**Band gap, density, shear modulus and bulk modulus of crystals of space group Cm that contain nitrogen**

For 6 crystals of space group Cm that contain nitrogen, the band gap, density, shear modulus and bulk modulus were calculated with PBEsol, using VASP, and the results are collected in the following table.

| crystal | band gap (eV) | density (g/cm³) | shear modulus (GPa) | bulk modulus (GPa) |
|---|---|---|---|---|
| AlGaPN | 0.0 | 3.9 | 63 | 118.2 |
| Al2GaSb2N | 0.0 | 5.0 | 36 | 73.7 |
| Sc5AlN6 | 0.6 | 3.7 | 72 | 173.6 |
| B6PN5 | 1.0 | 3.4 | 296 | 316.5 |
| As2PN5 | 1.9 | 4.9 | 80 | 105.0 |
| ScGa3N4 | 2.1 | 5.3 | 74 | 171.5 |

For the 3 crystals that contain aluminium, the band gap averages 0.2 eV, against 1.7 eV for the other crystals. In general, a larger band gap goes together with a higher shear modulus. An exception is ScGa3N4. Its band gap of 2.1 eV exceeds the 1.0 eV of B6PN5, but its shear modulus, 74 GPa, is lower than that of B6PN5, 296 GPa.